This table covers 8 sheets that contain tellurium. For each, it gives the ionisation energy and band gap, calculated with LAK in VASP. Before these calculations, all structures had been relaxed with PBE+D3(BJ).

| crystal | form | ionisation energy (eV) | band gap (eV) |
|---|---|---|---|
| Bi2TeSe2 | parallel, Se over Te | 5.704 | 1.21 |
| InTe | single layer | 5.675 | 2.11 |
| Ga2TeSe | 2 layers | 5.631 | 1.60 |
| Sc2Te3 | 3 layers | 5.406 | 0.65 |
| BiSb3Te6 | single layer | 4.972 | 1.00 |
| Bi2Te2Se | 3 layers | 4.946 | 0.70 |
| MnBi2Te4 | 2 layers | 4.585 | 0.81 |
| Sb2Te3 | 3 layers | 4.341 | 0.20 |

For ionisation energy, Bi2TeSe2 stands at the top with 5.704 eV. Sb2Te3 stands at the bottom with 4.341 eV. Crystals with a higher ionisation energy tend to have a larger band gap. Sc2Te3 and MnBi2Te4 go against this trend. The ionisation energy of Sc2Te3 is higher (5.406 eV against 4.585 eV). Yet its band gap is smaller: 0.65 eV against 0.81 eV.